### The band gap and electron affinity of selected films that contain oxygen, as calculated

The data set covers 11 films that contain oxygen. For each of them the band gap and electron affinity were calculated in CP2K with PBEsol, and the results are listed in the table. The crystal structures used here had already been relaxed with PBE before these calculations were run.

<table>
<tr><th>crystal</th><th>crystal structure</th><th>film</th><th>band gap (eV)</th><th>electron affinity (eV)</th></tr>
<tr><td>SrMoO4(001)</td><td>I4_1/a</td><td>6.1 Å</td><td>3.8</td><td>3.286</td></tr>
<tr><td>Ce2ZrO6(10-10)</td><td>P-3m1</td><td>13.2 Å</td><td>1.9</td><td>3.627</td></tr>
<tr><td>HfSnO4(010)</td><td>Cmmm</td><td>10.3 Å</td><td>0.9</td><td>6.119</td></tr>
<tr><td>PbAs2O6(11-20)</td><td>P-31m</td><td>7.5 Å</td><td>2.8</td><td>4.419</td></tr>
<tr><td>ZrO2(100)</td><td>P4_2/nmc</td><td>7.2 Å</td><td>3.6</td><td>2.496</td></tr>
<tr><td>CdSnO3(001)</td><td>C2/m</td><td>14.4 Å</td><td>0.8</td><td>6.470</td></tr>
<tr><td>YAlO3(11-20)</td><td>R-3c</td><td>5.3 Å</td><td>3.9</td><td>2.414</td></tr>
<tr><td>In2O3(10-11)</td><td>R-3c</td><td>4.6 Å</td><td>1.0</td><td>4.998</td></tr>
<tr><td>HfGeO4(010)</td><td>Cmmm</td><td>6.7 Å</td><td>1.9</td><td>5.727</td></tr>
<tr><td>Ta2O5(010)</td><td>Cmmm</td><td>13.1 Å</td><td>0.9</td><td>4.781</td></tr>
<tr><td>MgWO4(010)</td><td>P2/c</td><td>11.5 Å</td><td>3.5</td><td>3.668</td></tr>
</table>

The band gap is largest for YAlO3(11-20), with 3.9 eV, and smallest for CdSnO3(001), with 0.8 eV. Across the table, crystals with a larger band gap tend to have a smaller electron affinity, although the trend is not strict. Set against Ta2O5(010), HfGeO4(010) breaks the pattern: with 1.9 eV its band gap is larger than the 0.9 eV of Ta2O5(010), but with 5.727 eV its electron affinity is larger than the 4.781 eV of Ta2O5(010).